We calculated the net spin moment per atom and density of states near the Fermi level of 14 crystals of space group Pm-3m with r2SCAN, using VASP, and the results are listed below. All structures used here were first relaxed with PBEsol. The mean atomic mass in the table is not a calculated result. It follows directly from the formula.

| crystal | net moment per atom (μB) | mean atomic mass (u) | DOS within 0.2 eV of the Fermi level (states/eV per atom) |
|---|---|---|---|
| Mn4N | 2.160 | 47 | 0.8 |
| Fe4N | 2.121 | 47 | 0.6 |
| Mn3InC | 1.737 | 58 | 0.5 |
| Mn3GaN | 1.675 | 50 | 0.7 |
| Mn3GaC | 1.598 | 49 | 0.7 |
| AlFe3H | 1.376 | 39 | 0.5 |
| GaFe3O | 1.338 | 51 | 0.6 |
| ZnFe3C | 1.318 | 49 | 0.8 |
| GdRh3B | 1.274 | 95 | 0.5 |
| GaFe3B | 1.208 | 50 | 0.8 |
| GaFe3N | 1.197 | 50 | 0.6 |
| GaCo3N | 0.639 | 52 | 0.3 |
| Li3IrN | 0.566 | 45 | 0.4 |
| Ni4N | 0.381 | 50 | 1.3 |

The net spin moment per atom ranges from 0.381 μB for Ni4N up to 2.160 μB for Mn4N. We do not see any clear link between net spin moment per atom and mean atomic mass for these crystals.